Below are Fermi velocity and density of states near the Fermi level of 10 crystals of space group R3m, calculated with LDA using Quantum ESPRESSO. The crystal structures were relaxed beforehand with PBE+D3(BJ).

\begin{tabular}{lrr}
\hline
crystal & mean Fermi velocity (×10⁵ m/s) & DOS within 0.2 eV of the Fermi level (states/eV per atom) \\
\hline
ZrSeS & 1.84 & 0.2 \\
HgSiSb2 & 9.19 & 0.3 \\
AlAuPCl & 4.73 & 0.3 \\
HfPbPN & 4.23 & 0.3 \\
SiPbSb2 & 5.35 & 0.3 \\
VSnBC & 2.26 & 0.6 \\
VGeBC & 2.47 & 0.6 \\
SnTeS & 6.37 & 0.6 \\
NbS2 & 2.55 & 0.9 \\
NbSeS & 2.32 & 0.9 \\
\hline
\end{tabular}

The Fermi velocity is highest for HgSiSb2 and lowest for ZrSeS, at 9.19 ×10⁵ m/s and 1.84 ×10⁵ m/s respectively. No clear trend links density of states near the Fermi level to Fermi velocity in this set.